Calculated distance to the site's neighbours, maximum gap near the Fermi level and change in volume per atom of point defects in crystals that contain carbon

The following table gathers 9 point defects in crystals that contain carbon, together with their distance to the site's neighbours, maximum gap near the Fermi level and change in volume per atom as calculated at the PBE level in VASP.

```
crystal	crystal structure	defect	mean distance to neighbours (Å)	max. gap near the Fermi level (eV)	change in volume (%)
SiCO4	C222_1	6.25% N	1.42	4.8	0.64
ZrSiC2	P3m1	Ga-doped, cell of 32 atoms	2.12	0.9	1.45
Si6GeC5	P31m	16.7% Bi	2.44	0.5	11.76
SiC7	P-42m	B-doped, −1% biaxial strain in the (001) plane, cell of 32 atoms	1.61	2.7	-1.86
Si5SnC6	R3	N-doped, cell of 24 atoms	2.00	2.4	0.00
SiSnC2	P6_3mc	B-doped, cell of 32 atoms	2.08	1.0	1.03
TiSiC2	P3m1	Zr-doped, cell of 32 atoms	2.13	1.0	1.64
Si4SnC5	P3m1	25% Ga	2.04	0.9	3.75
SiC	R3m	14.3% Al	2.00	0.9	2.33
```

There is a general tendency in the table for the distance to the site's neighbours to decrease as the maximum gap near the Fermi level increases. Contrary to this tendency, B-doped SiSnC2 has a larger maximum gap near the Fermi level than SiC with 14.3% Al (1.0 eV against 0.9 eV), while its distance to the site's neighbours is larger (2.08 Å against 2.00 Å).